**Table: density, mean nearest-neighbour distance and density of states at the Fermi level of crystals that contain carbon**

This entry records the density, mean nearest-neighbour distance and density of states at the Fermi level of 11 crystals that contain carbon. The values came from PBE calculations run in SIESTA 5.4.2.

| crystal | density (g/cm³) | mean nearest-neighbour distance (Å) | DOS at the Fermi level (states/eV per atom) |
|---|---|---|---|
| TaC (zinc blende) | 11.4 | 2.0908 | 0.36 |
| TaNbC (P3m1) | 11.3 | 2.1957 | 0.25 |
| TaSiC2 (P6_3mc) | 7.7 | 1.9783 | 0.36 |
| GePb2C (R3m) | 7.7 | 2.4766 | 0.28 |
| VPbCO (P3m1) | 7.2 | 1.9591 | 0.22 |
| ZrNbC2 (R-3m) | 7.1 | 2.2804 | 0.33 |
| Zr3C (R-3c) | 6.2 | 2.3095 | 0.88 |
| GeSn2C (R3m) | 5.7 | 2.3701 | 0.16 |
| Sc2Zn2P2C (P-6m2) | 4.0 | 2.2698 | 0.19 |
| Si2GeC (R3m) | 3.7 | 2.0592 | 0.20 |
| Si3C (P-4m2) | 2.6 | 2.0794 | 0.10 |

At the top of the range for density of states at the Fermi level stood Zr3C with 0.88 states/eV per atom, and at the bottom stood Si3C with 0.10 states/eV per atom. In most cases, a crystal with a higher density also showed a higher density of states at the Fermi level. Against this tendency, the density of states at the Fermi level of TaNbC (0.25 states/eV per atom) was lower than that of Zr3C (0.88 states/eV per atom), even though TaNbC had the higher density (11.3 g/cm³ against 6.2 g/cm³).